### A comparison of crystals of space group P2_1/c by minimum direct gaps

I used GPAW with PBEsol to calculate the minimum direct gaps for 19 crystals of space group P2_1/c. The table gives the values I obtained. I added the mean atomic mass for comparison. It is taken from the formula and is not an output of the calculations. I should point out that these calculations cannot tell whether every one of these crystals can be made. Some of them exist only on paper.

```
crystal    mean atomic mass (u)  minimum direct gap (eV)
Ag2BiS3                    86.8                      0.4
MgGeN2                     31.2                      2.4
PbS2O5                     43.9                      3.6
Sr2ZnWO6                   52.0                      3.1
CsInSe3                    96.9                      1.3
BiPO4                      50.7                      3.9
PbSe2O5                    55.6                      3.0
RuAsS                      69.4                      1.3
GeTe2O6                    47.1                      3.8
BaLa2ZrO6                  60.2                      2.4
CoAs2                      69.6                      0.3
NaSb                       72.4                      0.6
SiPb2Se4                  108.3                      1.4
CsHSO4                     32.9                      5.7
Y2Si2O7                    31.5                      5.0
PbTe2O5                    67.8                      2.6
BaLa2HfO6                  69.0                      3.7
K2SnCl6                    45.5                      2.8
SrLa2ZrO6                  55.3                      2.8
```

At the top of the range for minimum direct gap is CsHSO4 with 5.7 eV, and at the bottom is CoAs2 with 0.3 eV. Crystals with a larger minimum direct gap mostly have a lower mean atomic mass, though this is a tendency and not a strict rule.

I noticed at least one case that does not fit. With 3.7 eV, the minimum direct gap of BaLa2HfO6 is larger than the 2.4 eV of MgGeN2, but the mean atomic mass of BaLa2HfO6 is higher, at 69.0 u against 31.2 u. SiPb2Se4 and CoAs2 also do not follow the pattern. With 1.4 eV, SiPb2Se4 has the larger minimum direct gap of the two (CoAs2 has 0.3 eV), but its mean atomic mass is higher: 108.3 u for SiPb2Se4 and 69.6 u for CoAs2.